### Calculated minimum direct gap, ionisation energy and electron affinity of films with (110) faces

Calculations with HSE06 in VASP 6.6.1 provided the minimum direct gap, ionisation energy and electron affinity of 9 films with (110) faces, which are presented in the following table. The crystal structures used in these calculations had previously been relaxed with PBE.

| crystal | crystal structure | film | minimum direct gap (eV) | ionisation energy (eV) | electron affinity (eV) |
|---|---|---|---|---|---|
| SiGeO4(110) | C222_1 | 5.1 Å | 6.01 | 9.770 | 3.826 |
| SiO2(110) | rutile | 12.0 Å | 5.63 | 9.293 | 3.662 |
| BiVO4(110) | I4_1/amd | 7.8 Å | 3.46 | 8.437 | 4.978 |
| SiS2(110) | I-42d | 13.4 Å | 3.56 | 7.513 | 3.989 |
| AlAs(110) | zinc blende | 4.1 Å | 2.90 | 6.126 | 3.465 |
| PbS(110) | rock salt | 4.3 Å | 2.61 | 5.294 | 2.820 |
| Na6HgPb2O6(110) | – | 7 Å, Pb at the surface | 2.35 | 5.142 | 2.797 |
| Si(110) | diamond | 17.4 Å, H-capped | 1.51 | 5.045 | 3.540 |
| InSb(110) | zinc blende | 14.1 Å | 0.97 | 4.898 | 3.933 |

With a minimum direct gap of 6.01 eV, SiGeO4(110) stands at the top of the set. InSb(110) stands at the bottom, with 0.97 eV. A positive relation between minimum direct gap and ionisation energy is apparent. Crystals whose minimum direct gap is larger generally have a higher ionisation energy, though not in every case.

SiS2(110) and BiVO4(110) go against this tendency. SiS2(110) has the larger minimum direct gap of the two (3.56 eV against 3.46 eV). Yet its ionisation energy is lower: 7.513 eV against 8.437 eV. The 4 crystals that contain oxygen have a mean minimum direct gap of 4.36 eV, compared with 2.31 eV for the remaining ones.